Every value in the table below is a calculated one: VASP 6.6.1 was used with r2SCAN to obtain the band gap, ionisation energy and mean nearest-neighbour distance of 11 films that contain gallium.

| crystal | crystal structure | film | band gap (eV) | ionisation energy (eV) | mean nearest-neighbour distance (Å) |
|---|---|---|---|---|---|
| Ga2InAs3(010) | Imm2 | 18.7 Å | 0.93 | 5.1 | 2.4742 |
| Ga2AsN(11-20) | R3m | 5.4 Å | 0.61 | 5.1 | 2.0400 |
| Ga3In2As4P(11-20) | R3m | 6.1 Å | 0.68 | 5.3 | 2.4471 |
| AlGa2As3(010) | Imm2 | 6.0 Å | 0.57 | 5.5 | 2.4375 |
| AlGaInN3(100) | P2_1 | 9.8 Å | 1.71 | 5.5 | 1.9054 |
| Ga4CdAs4S(11-20) | R3m | 4.0 Å | 2.08 | 5.6 | 2.3694 |
| Ga2Te5(100) | I4/m | 7.9 Å | 1.51 | 5.6 | 2.6466 |
| Al2GaAsP2(010) | Imm2 | 7.8 Å | 1.53 | 5.7 | 2.3502 |
| LiGaO2(100) | Pna2_1 | 8.1 Å | 2.44 | 5.9 | 1.8069 |
| Al2GaIn2P5(11-20) | R3m | 4.0 Å | 2.37 | 6.0 | 2.3291 |
| ZnGa2S4(101) | I-42m | 9.3 Å | 2.54 | 6.6 | 2.2209 |

The mean ionisation energy is 5.4 eV for the 6 crystals that contain arsenic and 5.9 eV for all other crystals in the table. A higher ionisation energy and a larger band gap tend to go together in these crystals, even if not every crystal fits the pattern. One exception is worth pointing out: AlGa2As3(010) has a higher ionisation energy than Ga2InAs3(010) (5.5 eV against 5.1 eV), but its band gap is smaller, 0.57 eV compared with 0.93 eV.